This table covers 13 crystals of space group P-42m. For each crystal it gives lattice parameter a and minimum optical phonon frequency. The values come from GFN1-xTB calculations run in tblite.

| crystal | a (Å) | min. optical phonon at Γ (cm⁻¹) |
|---|---|---|
| In4As2PN | 5.8077 | 19.8 |
| Si6SnPb | 5.8195 | 39.9 |
| Al4SbAsP2 | 5.6328 | 51.3 |
| Ga4SbAs2P | 5.8289 | 53.3 |
| YGa6InN8 | 4.7061 | 60.0 |
| Si6GeSn | 5.7042 | 61.9 |
| Sc2Ga5InN8 | 4.5558 | 66.8 |
| Si14GeSn | 5.6581 | 68.2 |
| ScIn6BN8 | 4.8380 | 69.8 |
| Ga2InSbN4 | 4.7289 | 70.5 |
| ScGa6InN8 | 4.7011 | 81.2 |
| B4SbAs2P | 4.7725 | 137.6 |
| GeSnC14 | 3.8787 | 183.4 |

For GeSnC14, the minimum optical phonon frequency is 183.4 cm⁻¹. No other crystal in the table reaches this value. At the other end, In4As2PN has the lowest minimum optical phonon frequency, 19.8 cm⁻¹. The lattice parameter a and the minimum optical phonon frequency mostly move in opposite directions. Where the lattice parameter a is larger, the minimum optical phonon frequency is usually lower. The tendency does not hold for every pair. For B4SbAs2P, the lattice parameter a is larger than for Sc2Ga5InN8 (4.7725 Å and 4.5558 Å), but the minimum optical phonon frequency is higher (137.6 cm⁻¹ and 66.8 cm⁻¹). The comparison of Si14GeSn with YGa6InN8 gives another exception. Si14GeSn reaches the larger lattice parameter a of the two, with 5.6581 Å for Si14GeSn and 4.7061 Å for YGa6InN8. For minimum optical phonon frequency, the value of Si14GeSn is higher, with 68.2 cm⁻¹ for Si14GeSn and 60.0 cm⁻¹ for YGa6InN8. Ga2InSbN4 and B4SbAs2P stand close together in lattice parameter a, at 4.7289 Å and 4.7725 Å. In minimum optical phonon frequency they are clearly apart, at 70.5 cm⁻¹ and 137.6 cm⁻¹. Averaged over the 3 crystals that contain germanium, the minimum optical phonon frequency is 104.5 cm⁻¹. Averaged over the others, it is 65.0 cm⁻¹.